Using r2SCAN+rVV10 as implemented in the unnamed code, we computed the density, volume per atom and minimum direct gap of 8 crystals that contain carbon. The table below summarizes these values. The mean atomic mass is included for reference and is obtained from the formula alone, not from the calculations.

| crystal | mean atomic mass (u) | density (g/cm³) | volume per atom (Å³) | minimum direct gap (eV) |
|---|---|---|---|---|
| CO2 (Pnma) | 14.7 | 1.801 | 13.5 | 7.344 |
| NaCNO (Cm) | 16.3 | 2.016 | 13.4 | 5.172 |
| SiH22C16Br6N2F2 (P-1) | 16.1 | 2.283 | 11.7 | 2.779 |
| C4S3Br4 (P-1) | 42.2 | 3.122 | 22.4 | 1.577 |
| SiC2 (P3m1) | 17.4 | 3.253 | 8.9 | 3.206 |
| Te2C (rutile) | 89.1 | 4.144 | 35.7 | 1.612 |
| Ga2CCl2 (P-3m1) | 44.5 | 4.663 | 15.8 | 1.666 |
| Si6PbC7 (R3m) | 32.8 | 4.830 | 11.3 | 1.097 |

The values of the minimum direct gap span from 1.097 eV, found for Si6PbC7, to 7.344 eV, found for CO2. Crystals with a higher density tend to have a smaller minimum direct gap. The trend does not hold for Ga2CCl2 and C4S3Br4. Although the density of Ga2CCl2, 4.663 g/cm³, is higher than that of C4S3Br4, 3.122 g/cm³, its minimum direct gap is larger, at 1.666 eV against 1.577 eV.